Below are the maximum zone-centre phonon frequency without LO shift, volume per atom, density and minimum optical phonon frequency of 11 crystals of space group R-3m that contain germanium. All values were calculated with SevenNet-l3i5 using SevenNet 0.13.0.

| crystal | max. phonon at Γ, no LO shift (cm⁻¹) | volume per atom (Å³) | density (g/cm³) | min. optical phonon at Γ (cm⁻¹) |
|---|---|---|---|---|
| SiGe | 454.07 | 21.9 | 3.82 | 104.22 |
| GeSb2S4 | 360.70 | 23.7 | 4.45 | 16.83 |
| Ge2SeS | 213.02 | 21.6 | 4.93 | −107.53 |
| Ge3Sn3N8 | 662.71 | 12.0 | 6.78 | 60.81 |
| CoNiGe4 | 236.73 | 15.0 | 7.55 | 50.58 |
| NiRuGe4 | 236.99 | 16.2 | 7.69 | 27.37 |
| CoPtSi2Ge2 | 277.93 | 15.4 | 8.20 | 63.09 |
| CoIrSi2Ge2 | 317.03 | 15.1 | 8.30 | 78.19 |
| HfGeO4 | 565.18 | 10.2 | 8.55 | −161.29 |
| HfGeN2 | 506.70 | 13.1 | 8.82 | −168.57 |
| Mn2HgIr4Ge | 314.75 | 14.8 | 16.16 | 48.99 |

Where the density is higher, the volume per atom tends to be smaller. Not every pair follows this. For CoIrSi2Ge2, the density is higher than for Ge3Sn3N8 (8.30 g/cm³ against 6.78 g/cm³), but the volume per atom is larger (15.1 Å³ against 12.0 Å³).

The higher density of CoIrSi2Ge2 compared with Ge3Sn3N8, despite its larger volume per atom, follows from its heavier atoms: the mean atomic mass is 75.43 u for CoIrSi2Ge2 and 49.01 u for Ge3Sn3N8. Density being mean atomic mass over volume per atom, the heavier atoms outweigh the extra room. The highest density in the table belongs to Mn2HgIr4Ge (16.16 g/cm³), the lowest to SiGe (3.82 g/cm³). As is usual for phonon tables, imaginary frequencies appear with a negative sign. A structure with such a frequency is not stable in this form.